The table below collects the lattice parameter a and formation energy for 11 crystals of space group P-62m that contain tin, computed with r2SCAN in VASP.

```
crystal      a (Å)  formation energy (eV/atom)
Mg2SnF6      5.087                     -3.2025
Zn2SnF6      5.127                     -2.4053
Hg2SnF6      5.173                     -1.9238
LuPtSn       7.407                     -1.1414
HfRhSn       6.806                     -0.5921
Ti3Co3Si2Sn  6.083                     -0.5539
Zr6NiSn2     7.939                     -0.4916
ThCoSn       7.341                     -0.4656
La2Zn6Sn3    8.014                     -0.4105
HfCuSn       6.479                     -0.2349
V10Si3Sn3    7.414                     -0.1543
```

Most of the time, the crystal with the larger lattice parameter a is also the one with the higher formation energy. One exception is LuPtSn against HfCuSn: LuPtSn has the larger lattice parameter a (7.407 Å against 6.479 Å), yet its formation energy is lower, -1.1414 eV/atom against -0.2349 eV/atom. A further pair goes against the trend. Comparing La2Zn6Sn3 with V10Si3Sn3, the lattice parameter a is 8.014 Å against 7.414 Å, so La2Zn6Sn3 has the larger lattice parameter a, while its formation energy comes out lower: -0.4105 eV/atom against -0.1543 eV/atom. Look at Mg2SnF6 and Hg2SnF6. Their lattice parameter a is nearly the same (5.087 Å, 5.173 Å), but the formation energy is not: -3.2025 eV/atom for Mg2SnF6, -1.9238 eV/atom for Hg2SnF6.